**Shear modulus and Grüneisen parameter in a set of elemental crystals**

The values in the following table are shear modulus and Grüneisen parameter for 8 elemental crystals, all computed with PET-OMAD-S in UPET 0.3.1.

<table>
<tr><th>crystal</th><th>structure</th><th>shear modulus (GPa)</th><th>Grüneisen parameter at 300 K</th></tr>
<tr><td>Ir</td><td>hcp</td><td>178.51</td><td>3.113</td></tr>
<tr><td>Mo</td><td>bcc</td><td>92.32</td><td>1.703</td></tr>
<tr><td>As</td><td>R-3m</td><td>36.22</td><td>1.599</td></tr>
<tr><td>Pd</td><td>P6_3/mmc</td><td>31.94</td><td>2.521</td></tr>
<tr><td>Lu</td><td>hcp</td><td>27.16</td><td>0.942</td></tr>
<tr><td>Nb</td><td>Fd-3m</td><td>25.10</td><td>1.578</td></tr>
<tr><td>Nb</td><td>bcc</td><td>22.19</td><td>1.606</td></tr>
<tr><td>Ca</td><td>fcc</td><td>8.32</td><td>1.117</td></tr>
</table>

Broadly, a larger Grüneisen parameter comes with a higher shear modulus in this table, although the pattern is not strict. Compare Nb (bcc) and Lu: Grüneisen parameter 1.606 and 0.942, shear modulus 22.19 GPa and 27.16 GPa. Here the crystal with the larger Grüneisen parameter has the lower shear modulus, against the trend. The Grüneisen parameter is largest for Ir, with 3.113, and smallest for Lu, with 0.942.